# Results for crystals that contain sulfur: formation energy and volume per atom

The table below lists the formation energy and volume per atom of 12 crystals that contain sulfur, which I calculated with optB88-vdW in CP2K. The mean atomic mass was not a result of the calculations but followed from the formula.

| crystal | formation energy (eV/atom) | volume per atom (Å³) | mean atomic mass (u) |
|---|---|---|---|
| GaAuTeS (Fmmm) | −0.002 | 23.698 | 106.6 |
| WMo3Te7S (Pm) | −0.191 | 26.340 | 116.4 |
| SnSeS (P2/m) | −0.364 | 25.497 | 76.6 |
| MoSn2Se3S3 (Cm) | −0.397 | 24.508 | 74.1 |
| Tl3AsSeS2 (Cm) | −0.404 | 28.741 | 118.7 |
| HfPt2TeSe2S3 (Cm) | −0.768 | 23.221 | 105.6 |
| HfSn3S8 (Cm) | −0.789 | 23.508 | 65.9 |
| HfPt2TeS5 (Cm) | −0.835 | 22.151 | 95.2 |
| Al2Cu2SeS3 (C2) | −0.948 | 19.638 | 44.5 |
| SrS3 (Aea2) | −1.300 | 25.082 | 46.0 |
| CsLuCdS3 (Cmcm) | −1.632 | 27.879 | 86.1 |
| Sc2GeS4 (R3m) | −1.652 | 21.869 | 41.5 |

Crystals with a higher formation energy mostly had a higher mean atomic mass as well. SnSeS and HfPt2TeSe2S3 did not fit this. The formation energy of SnSeS was higher (−0.364 eV/atom against −0.768 eV/atom), but its mean atomic mass was lower, 76.6 u against 105.6 u. MoSn2Se3S3 and HfPt2TeS5 broke the trend as well: MoSn2Se3S3 had the higher formation energy (−0.397 eV/atom against −0.835 eV/atom), yet its mean atomic mass was lower than that of HfPt2TeS5 (74.1 u against 95.2 u). Of all the crystals in the table, GaAuTeS came out with the highest formation energy, −0.002 eV/atom, while Sc2GeS4 came out with the lowest formation energy, −1.652 eV/atom.